For 6 crystals that contain potassium, we calculated mean nearest-neighbour distance, density and effective hole mass with r2SCAN+D3(BJ)-ATM, using the unnamed plane-wave code. The results are given in the following table. Only the mean atomic mass is not a calculated quantity here. It is fixed by the formula.

```
crystal     structure  mean atomic mass (u)  mean nearest-neighbour distance (Å)  density (g/cm³)  hole mass (mₑ)
KClO3             R3m                    25                                1.768              2.6             2.4
K4CdAsP           R3m                    54                                2.930              2.4             2.2
K2BrClO6          R3m                    29                                1.838              3.0             2.0
KLiNb2O6          R3m                    33                                1.977              4.3             1.6
KBrO3             R3m                    33                                1.906              3.4             1.4
KNaY4Cu2S8       Amm2                    50                                2.560              3.8             0.8
```

The effective hole mass ranges from 0.8 mₑ for KNaY4Cu2S8 to 2.4 mₑ for KClO3. When the crystals are compared pairwise, the one with the higher density mostly has the smaller effective hole mass. Not every pair follows the rule. For KClO3 the density is 2.6 g/cm³ and for K4CdAsP it is 2.4 g/cm³, yet the effective hole mass of KClO3 (2.4 mₑ) is larger than that of K4CdAsP (2.2 mₑ).